**Refractive index and mean nearest-neighbour distance across crystals that contain scandium, calculated values**

This memo covers 10 crystals that contain scandium. For each one the table gives the refractive index and mean nearest-neighbour distance, calculated with r2SCAN in the unnamed plane-wave code.

```
crystal,structure,long-wavelength refractive index,mean nearest-neighbour distance (Å)
ScInW2O8,P-3m1,1.9,1.8928
MgSc2GeO6,P2_1/c,2.1,1.9366
ScGaO3,R3c,2.1,1.9568
Sc2GaInO6,R3,2.1,2.0213
ScSbO3,R3m,2.1,2.0093
ScAl2InN4,P4/mmm,2.6,2.1465
Y2ScGaN4,Cm,2.9,2.1751
Y2Sc2GaIn2N7,Imm2,2.9,2.2611
Y2Sc2Ga3N7,Imm2,3.0,2.1715
YSc2GaN4,R3m,3.0,2.2451
```

In general, a larger mean nearest-neighbour distance goes with a higher refractive index in this set, with some exceptions. An example against the trend: Y2Sc2GaIn2N7 has a larger mean nearest-neighbour distance than Y2Sc2Ga3N7, 2.2611 Å compared with 2.1715 Å, and still a lower refractive index, 2.9 compared with 3.0. Y2Sc2GaIn2N7 has the largest mean nearest-neighbour distance in the table, at 2.2611 Å, and ScInW2O8 the smallest mean nearest-neighbour distance, at 1.8928 Å.

Some of these crystals exist only on paper, and calculations like these do not show which of them can be made.